Calculated mean nearest-neighbour distance and density of states near the Fermi level of crystals of space group P3m1 that contain silver

This table gives the mean nearest-neighbour distance and density of states near the Fermi level of 10 crystals of space group P3m1 that contain silver. The figures were calculated, using PBEsol within Quantum ESPRESSO. Unlike the other columns, the mean atomic mass is fixed by the formula and was not computed.

| crystal | mean nearest-neighbour distance (Å) | DOS within 0.2 eV of the Fermi level (states/eV per atom) | mean atomic mass (u) |
|---|---|---|---|
| Al6CoCu2Ag | 2.419 | 0.202 | 45.6 |
| Al3NiAg | 2.472 | 0.197 | 49.5 |
| Al3CoAg | 2.470 | 0.265 | 49.5 |
| Ti2Cu3Ag | 2.631 | 0.822 | 65.7 |
| CoCuAg | 2.530 | 0.867 | 76.8 |
| Zr2Cu3Ag | 2.686 | 0.655 | 80.2 |
| Nb2Cu3Ag | 2.651 | 0.624 | 80.7 |
| In2NiAgPd | 2.625 | 0.517 | 100.5 |
| CuAgAuSn | 2.572 | 0.383 | 121.8 |
| Ag2RhIr | 2.684 | 0.898 | 127.7 |

There is a tendency, rather than a strict rule, for a larger mean nearest-neighbour distance to accompany a higher density of states near the Fermi level. The trend does not hold for Nb2Cu3Ag and CoCuAg. Although the mean nearest-neighbour distance of Nb2Cu3Ag is larger (2.651 Å against 2.530 Å), its density of states near the Fermi level of 0.624 states/eV per atom is lower than the 0.867 states/eV per atom of CoCuAg. The density of states near the Fermi level ranges from 0.197 states/eV per atom for Al3NiAg up to 0.898 states/eV per atom for Ag2RhIr.